Each row below is one of 7 crystals of space group P2_1/m that contain germanium, with its bulk modulus, shear modulus and lattice parameter b as calculated by SevenNet 0.13.0 using SevenNet-0.

```
crystal,bulk modulus (GPa),shear modulus (GPa),b (Å)
Pt2SiGe,119.3,12.41,3.6517
NiRuSiGe,166.5,46.08,3.1657
PdPtSiGe,126.8,20.68,3.6134
Pd4Si3Ge,129.4,26.31,3.3151
Pd2SiGe,117.8,20.96,3.4117
CoNiSiGe,144.3,32.56,3.3354
Ni2SiGe,146.6,34.59,3.4952
```

As a rule of thumb for this set, the higher the shear modulus, the smaller the lattice parameter b, with some exceptions. The trend does not hold for Ni2SiGe and Pd4Si3Ge. Ni2SiGe has a higher shear modulus than Pd4Si3Ge (34.59 GPa and 26.31 GPa). Its lattice parameter b of 3.4952 Å is still larger than the 3.3151 Å of Pd4Si3Ge.

Take Ni2SiGe 3.4952 Å, Pd2SiGe 3.4117 Å, Pt2SiGe 3.6517 Å: a single element moves down its group, and the lattice parameter b does not follow a steady trend along the way. If you split the table, the 3 crystals that contain nickel come to a mean lattice parameter b of 3.3321 Å, compared with 3.4980 Å for the rest.